## Results for crystals that contain tungsten: density and mean nearest-neighbour distance

We calculated the density and mean nearest-neighbour distance of 11 crystals that contain tungsten. The calculations used CHGNet 0.3.0 and were run in the chgnet package. The formula alone gives the mean atomic mass. No calculation was needed for it.

| crystal | structure | mean atomic mass (u) | density (g/cm³) | mean nearest-neighbour distance (Å) |
|---|---|---|---|---|
| WMoTeO9 | P3m1 | 45.9 | 5.371 | 1.9194 |
| Mg3WPb3Sb2O14 | P321 | 58.5 | 6.196 | 1.9904 |
| Hf2WSiO8 | P2 | 58.1 | 8.613 | 1.9175 |
| Ti2Al12WMo | I4/mmm | 43.7 | 4.662 | 2.7143 |
| CsScWMoO8 | P3m1 | 48.8 | 3.777 | 1.9576 |
| Sr2NiWO6 | I4/m | 51.4 | 6.665 | 2.0964 |
| TiWC2 | R-3m | 63.9 | 10.244 | 2.1530 |
| CsInWMoO8 | P3m1 | 54.6 | 4.119 | 1.9615 |
| NbWO5 | Amm2 | 51.0 | 5.918 | 1.9344 |
| WMoO6 | Fm-3m | 47.0 | 5.449 | 1.9239 |
| ZrWN2 | R-3m | 75.8 | 11.065 | 2.2290 |

As a tendency, the mean atomic mass is higher in crystals whose density is higher. An exception to the trend: WMoO6 has a higher density than CsInWMoO8 (5.449 g/cm³ against 4.119 g/cm³), but a lower mean atomic mass (47.0 u against 54.6 u). The atoms of CsInWMoO8 are heavier than those of WMoO6. Still, CsInWMoO8 has the lower density. The reason is its volume per atom: 22.02 Å³ against 14.32 Å³. The highest density belongs to ZrWN2, at 11.065 g/cm³. The lowest belongs to CsScWMoO8, at 3.777 g/cm³. The mean density is 4.676 g/cm³ for the 5 crystals that contain molybdenum, and 8.117 g/cm³ for the others.